Calculated values of the elastic constant C12 and elastic constant C44 are reported for 8 crystals that contain palladium. All calculations were performed with LAMMPS at the EAM level.

| crystal | structure | C12 (GPa) | C44 (GPa) |
|---|---|---|---|
| CoNi2Pd | I4/mmm | 145 | 86.53 |
| Ag2Pd7 | P-31m | 143 | 36.62 |
| Ni2PdPt | R-3m | 144 | 50.37 |
| CoNiPd2 | P3m1 | 149 | 43.49 |
| Fe3Pd2 | R-3m | 123 | 43.59 |
| TaPd3 | I4/mmm | 250 | 53.71 |
| Fe3Co10Pd | P3m1 | 157 | 52.98 |
| Ni3Pd | Cu3Au type | 134 | 91.95 |

With 91.95 GPa, the elastic constant C44 of Ni3Pd is the highest in the set. The lowest elastic constant C44, 36.62 GPa, is calculated for Ag2Pd7. For the crystals considered here, elastic constant C44 and elastic constant C12 vary largely independently of each other. When the crystals are divided according to whether they contain nickel, mean elastic constants C44 of 68.09 GPa (for the 4 that do) and 46.73 GPa (for the others) are obtained.